## Work function and density of states near the Fermi level of films that contain arsenic

The following table contains calculated values of the work function and density of states near the Fermi level for 7 films that contain arsenic. The calculations were carried out in GPAW with PBEsol.

| crystal | crystal structure | film | work function (eV) | DOS within 0.2 eV of the Fermi level (states/eV per atom) |
|---|---|---|---|---|
| Ti10Ta5Bi3As2(110) | – | 12 Å, As at the surface | 4.167 | 0.9 |
| BaRu2BiAs(101) | – | 8 Å, Bi at the surface | 4.192 | 1.0 |
| Ni3SbAs2(10-10) | – | 9 Å, Sb at the surface | 4.508 | 0.7 |
| NbAs2(110) | I4/mmm | 4.8 Å | 4.582 | 0.7 |
| ZnCoAsBr(11-20) | R3m | 3.5 Å | 4.616 | 0.6 |
| NiAs2(100) | Pnnm | 7.0 Å | 4.863 | 0.5 |
| Al5Sb2As3(11-20) | – | 9 Å, Sb at the surface | 4.909 | 0.3 |

The smallest work function is obtained for Ti10Ta5Bi3As2(110), with 4.167 eV, and the largest for Al5Sb2As3(11-20), with 4.909 eV. For most entries, a higher density of states near the Fermi level is accompanied by a smaller work function. This does not hold for BaRu2BiAs(101) and Ti10Ta5Bi3As2(110). The density of states near the Fermi level of BaRu2BiAs(101) is higher (1.0 states/eV per atom against 0.9 states/eV per atom), but its work function is larger (4.192 eV against 4.167 eV).